This page gives calculated densities of states near the Fermi level for 9 crystals of space group P3m1. The calculations were done in VASP 6.6.1 at the r2SCAN+rVV10 level. The crystal structures had been relaxed with PBE before these calculations. The mean atomic mass is not a calculated result. It follows directly from the formula.

| crystal | DOS within 0.2 eV of the Fermi level (states/eV per atom) | mean atomic mass (u) |
|---|---|---|
| Ga2AsN | 0.12 | 57.1 |
| TiCoNiSi6 | 0.24 | 37.1 |
| Si3Ge4Pb | 0.14 | 72.7 |
| TaNbCN | 0.56 | 75.0 |
| TaSi3C4 | 0.28 | 39.2 |
| HfTa3As2C2 | 0.73 | 111.9 |
| AlGaSbN | 0.32 | 58.1 |
| Ga2SbN | 0.32 | 68.8 |
| HfTa3C2O2 | 0.37 | 97.2 |

The density of states near the Fermi level ranges from 0.12 states/eV per atom for Ga2AsN up to 0.73 states/eV per atom for HfTa3As2C2. On the whole, the density of states near the Fermi level and the mean atomic mass go up together: a higher density of states near the Fermi level tends to come with a higher mean atomic mass. The trend breaks for TiCoNiSi6 and Ga2AsN. TiCoNiSi6 has a density of states near the Fermi level of 0.24 states/eV per atom and Ga2AsN one of 0.12 states/eV per atom, yet the mean atomic mass is 37.1 u for TiCoNiSi6 and 57.1 u for Ga2AsN, so lower for TiCoNiSi6. Averaged over the 4 crystals that contain tantalum, the density of states near the Fermi level is 0.48 states/eV per atom. For the rest it is 0.23 states/eV per atom.